For 7 crystals that contain tantalum, the following table gives the maximum atomic spin moments. These values come from calculations with optB86b-vdW, carried out in VASP. It should be kept in mind that the geometries come from a prior relaxation with PBEsol. The column for mean atomic mass stands apart from the rest, because it is determined by the formula rather than obtained from the calculations.

```
crystal        structure  mean atomic mass (u)  max. spin moment of an atom (μB)
Ta6Fe7              R-3m                 113.6                             1.252
TaCo2           P6_3/mmc                  99.6                             0.004
Ta3Nb3Fe7            R3m                  93.3                             1.221
TaVSe5              I4mm                  89.5                             0.186
Ta2FeRuPb4O12     I4/mmm                  77.0                             3.715
Ta2AlRuPb4O12     I4/mmm                  75.5                             0.746
Ti2TaAl3Co6         Pmm2                  59.3                             0.190
```

No clear trend emerges when the mean atomic mass is set against the maximum atomic spin moment for the crystals listed here. Averaged over the 3 crystals that contain iron, the maximum atomic spin moment comes to 2.063 μB. The remaining crystals give a mean of 0.281 μB. The maximum atomic spin moment ranges from 0.004 μB for TaCo2 up to 3.715 μB for Ta2FeRuPb4O12, so these two crystals mark the smallest and the largest maximum atomic spin moment in the table.